# Calculated bulk modulus, shear modulus and volume per atom of crystals of two elements

Below are 11 crystals of two elements with their bulk modulus, shear modulus and volume per atom, each calculated in UPET using PET-OMAD-S.

```
crystal,structure,bulk modulus (GPa),shear modulus (GPa),volume per atom (Å³)
In2Ru,Fddd,130.12,46,17.976
Hf3Pt4,I4/mmm,161.37,65,17.609
Te3Se5,Pm-3m,69.80,20,25.027
HfN,wurtzite,195.50,71,14.348
LiAg2,CdI2 type,68.46,30,16.007
SnPb,rock salt,47.16,15,30.234
Nb2W3,I4/mmm,227.60,82,16.371
BaSi2,P4_132,51.17,33,24.785
CaLa3,Cu3Au type,22.52,8,35.752
Rh3Ru,Cu3Au type,287.54,188,13.436
ZrAl,P4/mmm,104.77,53,18.777
```

The highest bulk modulus belongs to Rh3Ru (287.54 GPa), the lowest to CaLa3 (22.52 GPa). Across the table, bulk moduli and shear moduli mostly rise together. Exceptions exist, among them Te3Se5 and BaSi2. The bulk modulus of Te3Se5 is higher (69.80 GPa versus 51.17 GPa), while its shear modulus is lower (20 GPa versus 33 GPa).